## Crystals of space group Cm that contain phosphorus and their mean nearest-neighbour distance, longitudinal speed of sound and estimated Vickers hardness

The mean nearest-neighbour distance, longitudinal speed of sound and estimated Vickers hardness in this table came from PBE calculations run in VASP 6.6.1, one for each of the 8 crystals of space group Cm that contain phosphorus.

| crystal | mean nearest-neighbour distance (Å) | longitudinal speed of sound (km/s) | estimated Vickers hardness (GPa) |
|---|---|---|---|
| In3SbAsP | 2.65 | 3.9 | 3.71 |
| Al3GaSbAs2P | 2.47 | 5.4 | 5.74 |
| Al2Ga2SbAs2P | 2.46 | 5.2 | 5.74 |
| Al3SbAsP | 2.46 | 5.7 | 5.67 |
| Ga3SbAsP | 2.46 | 4.7 | 5.83 |
| Al4SbAsP2 | 2.44 | 6.1 | 5.96 |
| Al2InAsP2 | 2.44 | 5.8 | 5.89 |
| Al4AsP3 | 2.39 | 7.2 | 6.83 |

Crystals whose longitudinal speed of sound was higher usually had a mean nearest-neighbour distance that was smaller, with some exceptions. One exception was Al3GaSbAs2P against Ga3SbAsP. Al3GaSbAs2P had the higher longitudinal speed of sound (5.4 km/s against 4.7 km/s), yet its mean nearest-neighbour distance was larger, 2.47 Å against 2.46 Å. Going down the group in the series Al3SbAsP 5.7 km/s, Ga3SbAsP 4.7 km/s, In3SbAsP 3.9 km/s, the longitudinal speed of sound fell at every step.